### Mean nearest-neighbour distance, minimum direct gap and electron affinity in films with (10-10) faces, computed values

Each row is one of 6 films with (10-10) faces. The columns give the mean nearest-neighbour distance, minimum direct gap and electron affinity. These are calculated values (PBEsol, VASP).

| crystal | crystal structure | film | mean nearest-neighbour distance (Å) | minimum direct gap (eV) | electron affinity (eV) |
|---|---|---|---|---|---|
| MgO(10-10) | wurtzite | 11.4 Å | 1.9343 | 3.009 | 2.6 |
| AlP(10-10) | wurtzite | 16.7 Å | 2.3402 | 1.818 | 4.0 |
| CdHgS2(10-10) | P6_3mc | 3.6 Å | 2.4490 | 1.207 | 4.4 |
| AgCl(10-10) | wurtzite | 7.3 Å | 2.4778 | 1.404 | 4.8 |
| HgSe(10-10) | wurtzite | 7.5 Å | 2.5893 | 0.541 | 4.8 |
| CdTe(10-10) | – | 12 Å, Te at the surface | 2.7693 | 1.234 | 4.0 |

MgO(10-10) has the largest minimum direct gap in the table, with 3.009 eV. HgSe(10-10) has the smallest minimum direct gap, with 0.541 eV. As a rule, a larger minimum direct gap comes with a smaller mean nearest-neighbour distance. There may be exceptions. Take AgCl(10-10) and CdHgS2(10-10). The minimum direct gap of AgCl(10-10) is larger (1.404 eV vs. 1.207 eV), but its mean nearest-neighbour distance is larger (2.4778 Å vs. 2.4490 Å). This goes against the trend.